### Crystals that contain nickel: mean nearest-neighbour distances

Below are the mean nearest-neighbour distances for 21 crystals that contain nickel, calculated with revTPSS as implemented in VASP. The mean atomic mass column comes straight from the chemical formula rather than from the calculations.

```
crystal,mean atomic mass (u),mean nearest-neighbour distance (Å)
YNiSb (half-Heusler),89.8,2.72
Co3NiSi8 (I4/mmm),38.3,2.30
Co2Ni6Si3Ge (P3m1),52.2,2.30
Ni3Pt (P2/m),92.8,2.46
Zn2Ni6C (Fm-3m),55.0,2.01
FeNi (R-3m),57.3,2.48
Ni6Cu2C (Fm-3m),54.6,2.00
FeNi3 (Cu3Au type),58.0,2.47
TiTaAl9Ni (Fmm2),44.2,2.68
CoNiRu (Cm),72.9,2.50
YNi2Ge2 (I4/mmm),70.3,2.48
NiS (rock salt),45.4,2.34
BeNi (CsCl type),33.9,2.24
MgNiSb (half-Heusler),68.3,2.60
Ni3Si (Cu3Au type),51.0,2.44
MgNi3C (Pm-3m),42.5,2.04
NiPd (P4/mmm),82.6,2.59
CdNiPt2 (C2/m),140.3,2.68
Fe3NiP4 (Pm),43.8,2.20
AlNi6Si (P4/mmm),50.9,2.44
FeNi2O4 (spinel),33.9,1.93
```

Looking at the mean nearest-neighbour distance, the extremes are YNiSb at 2.72 Å and FeNi2O4 at 1.93 Å. As a rough rule in this table, the mean atomic mass is higher for crystals whose mean nearest-neighbour distance is larger, although not every pair follows it. The trend breaks for TiTaAl9Ni relative to Ni3Pt, where a larger mean nearest-neighbour distance (2.68 Å rather than 2.46 Å) comes with a mean atomic mass that is lower, namely 44.2 u rather than 92.8 u. The same happens with Co3NiSi8 and Ni6Cu2C, where Co3NiSi8 has a larger mean nearest-neighbour distance of 2.30 Å against 2.00 Å for Ni6Cu2C and still ends up with a lower mean atomic mass, 38.3 u as opposed to 54.6 u.